For this report, 6 crystals of space group Fm-3m that contain sulfur were studied. Their lattice parameter a and minimum optical phonon frequency, as calculated with SevenNet-l3i5 in SevenNet, are shown in the table.

| crystal | a (Å) | min. optical phonon at Γ (cm⁻¹) |
|---|---|---|
| La2TiVS6 | 9.3826 | -158.1 |
| La2TiMnS6 | 9.3255 | -153.7 |
| La2TiGaS6 | 9.4724 | -167.0 |
| La2TiNiS6 | 9.3303 | -148.7 |
| La2TiFeS6 | 9.2424 | -151.8 |
| La2TiCoS6 | 9.2476 | -145.0 |

Among these crystals, the lattice parameter a is largest for La2TiGaS6 (9.4724 Å) and smallest for La2TiFeS6 (9.2424 Å). In most cases, a crystal with a larger lattice parameter a has a lower minimum optical phonon frequency. La2TiNiS6 and La2TiMnS6 go against this tendency. La2TiNiS6 has the larger lattice parameter a of the two (9.3303 Å against 9.3255 Å), but its minimum optical phonon frequency (-148.7 cm⁻¹) is higher than that of La2TiMnS6 (-153.7 cm⁻¹).

In the table of phonon frequencies, a negative value stands for an imaginary frequency. An imaginary frequency means that the structure is not stable in this form.